## Table of maximum gap near the Fermi level and substitution energy: point defects in crystals that contain oxygen

Calculations with r2SCAN+rVV10 in the unnamed code give the maximum gap near the Fermi level and substitution energy of the 12 point defects in crystals that contain oxygen collected in the table.

\begin{tabular}{lrrrr}
\hline
crystal & crystal structure & defect & max. gap near the Fermi level (eV) & substitution energy (eV) \\
\hline
GaBO3 & R-3c & Si-doped, cell of 40 atoms & 4.1 & 3.290 \\
BaGeB2O6 & R-3 & S-doped, cell of 40 atoms & 4.1 & 4.056 \\
CaWO4 & I4\_1/a & Sc-doped, cell of 48 atoms & 3.9 & 1.017 \\
LiNbO3 & R3c & H-doped, cell of 70 atoms & 3.9 & 2.511 \\
PbTiO3 & P4mm & Hf-doped, cell of 40 atoms & 2.6 & -2.466 \\
LiNbO2 & P6\_3/mmc & Se-doped, cell of 32 atoms & 1.7 & 5.373 \\
WO3 & P4/nmm & Y-doped, cell of 32 atoms & 1.5 & 3.736 \\
V2O5 & Pmmn & Se-doped, cell of 28 atoms & 1.0 & 3.428 \\
MnSnO3 & R-3 & Nb-doped, cell of 40 atoms & 1.0 & -2.105 \\
PdN2O6 & P2\_1/c & Ge-doped, cell of 36 atoms & 0.8 & -1.288 \\
BiFeO3 & R3c & Na-doped, cell of 40 atoms & 0.6 & 1.764 \\
ZnO & rock salt & Ag-doped, cell of 32 atoms & 0.4 & 3.735 \\
\hline
\end{tabular}

The substitution energy and the maximum gap near the Fermi level of these crystals do not appear to be related in any clear way.

The defect energies are for neutral defects, with atoms exchanged with the pure elements.